Computed density of states near the Fermi level and work function: films that contain silicon

Below are density of states near the Fermi level and work function of 13 films that contain silicon, all computed with PBEsol using GPAW with local orbitals.

```
crystal,crystal structure,film,DOS within 0.2 eV of the Fermi level (states/eV per atom),work function (eV)
TaW2Si4Ge2(010),Cm,6.9 Å,0.682,4.38
WSiGe(010),Cm,9.2 Å,0.576,4.50
TiWSi2Ge2(110),F222,4.1 Å,0.536,4.31
PtSi(001),Pnma,5.9 Å,0.522,4.78
CoRuSi2(001),P2_1,9.1 Å,0.473,4.61
TiPdSi2(100),Pmn2_1,7.8 Å,0.459,4.53
PdSi(001),Pnma,9.1 Å,0.447,4.75
CoSi2(110),P4/mmm,7.6 Å,0.413,4.70
NbSiAs(100),P4/nmm,13.9 Å,0.360,4.53
Hf3Ta2Si10(001),–,"9 Å, Ta at the surface",0.343,4.51
HfSi2(001),–,"9 Å, Hf at the surface",0.340,4.40
CaSi2(11-20),–,"8 Å, Ca at the surface",0.333,3.88
SiP2(001),Pa-3,11.4 Å,0.099,4.91
```

Sorting by the density of states near the Fermi level gives no clear trend in the work function. Values of density of states near the Fermi level run from 0.099 states/eV per atom (SiP2(001)) up to 0.682 states/eV per atom (TaW2Si4Ge2(010)). Crystals that contain germanium (3 in all) average 0.598 states/eV per atom in density of states near the Fermi level, against 0.379 states/eV per atom for the remaining ones.